We ran r2SCAN calculations in VASP 6.6.1 for 6 point defects in crystals that contain phosphorus, and the table gives their density of states near the Fermi level and maximum atomic spin moment.

| crystal | crystal structure | defect | DOS within 0.4 eV of the Fermi level (states/eV per atom) | max. spin moment of an atom (μB) |
|---|---|---|---|---|
| CaCo2P2 | I4/mmm | P-on-Co antisite, cell of 25 atoms | 0.4 | 0.8 |
| Cs2TiPCl | P-6m2 | Se-doped, cell of 35 atoms | 0.5 | 1.5 |
| ZrFe4P2 | P4_2/mnm | Fe vacancy, cell of 27 atoms | 0.6 | 2.6 |
| InP | rock salt | 25% Fe | 0.5 | 3.2 |
| MnPt5P | P4/mmm | Mn vacancy, cell of 27 atoms | 0.5 | 4.2 |
| MoP | WC type | Gd-doped, cell of 36 atoms | 0.4 | 6.8 |

For the maximum atomic spin moment, the two ends of the table are the P-on-Co antisite in CaCo2P2 at 0.8 μB and Gd-doped MoP at 6.8 μB. Sorting the crystals by density of states near the Fermi level leaves the maximum atomic spin moments without a clear trend.